The table below lists the density of states near the Fermi level and change in volume per atom of 14 point defects in crystals that contain hafnium, all calculated with r2SCAN+rVV10 in the unnamed plane-wave code.

| crystal | crystal structure | defect | DOS within 0.4 eV of the Fermi level (states/eV per atom) | change in volume (%) |
|---|---|---|---|---|
| ZrHfH4 | Imma | Nb-doped, cell of 24 atoms | 0.263 | -1.83 |
| Hf3Co2Si3 | Cmcm | 16.7% Ti | 0.684 | -1.50 |
| Hf3WSe8 | Pmm2 | As-doped, cell of 24 atoms | 0.367 | -1.28 |
| Hf3Te2 | I4/mmm | 6.67% Ti | 0.556 | -0.78 |
| Hf2Te3Se | P3m1 | Bi-doped, cell of 24 atoms | 0.363 | -0.41 |
| HfNbS4 | P-3m1 | Ta-doped, cell of 24 atoms | 0.332 | -0.02 |
| HfTaSeS3 | P3m1 | Y-doped, cell of 24 atoms | 0.337 | 0.10 |
| Hf5N4 | R-3m | O-doped, cell of 36 atoms | 0.396 | 0.12 |
| ZrHf2Ta3N6 | P3m1 | O-doped, cell of 48 atoms | 0.288 | 0.15 |
| Hf3ZnN | Cmcm | C-doped, cell of 30 atoms | 0.536 | 0.60 |
| Hf2Ti5N7 | C2/m | 14.3% C | 0.366 | 0.93 |
| Hf2Ti5NbSi8 | Pmm2 | Y-doped, cell of 32 atoms | 0.524 | 1.83 |
| Zr2Hf2TiN5 | R3m | Pb-doped, cell of 40 atoms | 0.305 | 2.44 |
| HfTi7N4 | Amm2 | S-doped, cell of 24 atoms | 0.472 | 4.23 |

If the crystals are sorted by density of states near the Fermi level, their change in volume per atom shows no clear pattern. The 3 crystals that contain zirconium have a mean density of states near the Fermi level of 0.285 states/eV per atom, compared with 0.448 states/eV per atom for the rest.